Here we look at 7 crystals that contain lutetium. Their band gaps were calculated in the unnamed plane-wave code with HSE03, and the table below shows the results. All calculations start from structures that were relaxed with PBEsol in a previous step. The column with the mean atomic mass is derived from the formula and does not come from the calculations.

| crystal | band gap (eV) | mean atomic mass (u) |
|---|---|---|
| LuScSi2O7 (C2) | 6.5 | 35.28 |
| Lu2NbVO8 (I-4) | 4.1 | 51.81 |
| Lu2Mn2O7 (Fd-3m) | 2.6 | 51.98 |
| LuTaO4 (C2/c) | 5.4 | 69.99 |
| LuCrAsS (P4/nmm) | 0.0 | 83.49 |
| Lu3InN4 (I4/mmm) | 1.6 | 86.97 |
| LuTlSe2 (R-3m) | 1.2 | 134.32 |

If you plot the band gap against the mean atomic mass, most points follow a falling trend, so a higher mean atomic mass usually means a smaller band gap. Contrary to this tendency, LuTaO4 has a higher mean atomic mass than Lu2NbVO8 (69.99 u against 51.81 u), while its band gap is larger (5.4 eV against 4.1 eV). If we split the table into the 4 crystals that contain oxygen and the remaining ones, the mean band gap is 4.7 eV for the first group and 0.9 eV for the second. As for the band gap, the two ends of the range are marked by LuScSi2O7 with 6.5 eV and by LuCrAsS with 0.0 eV.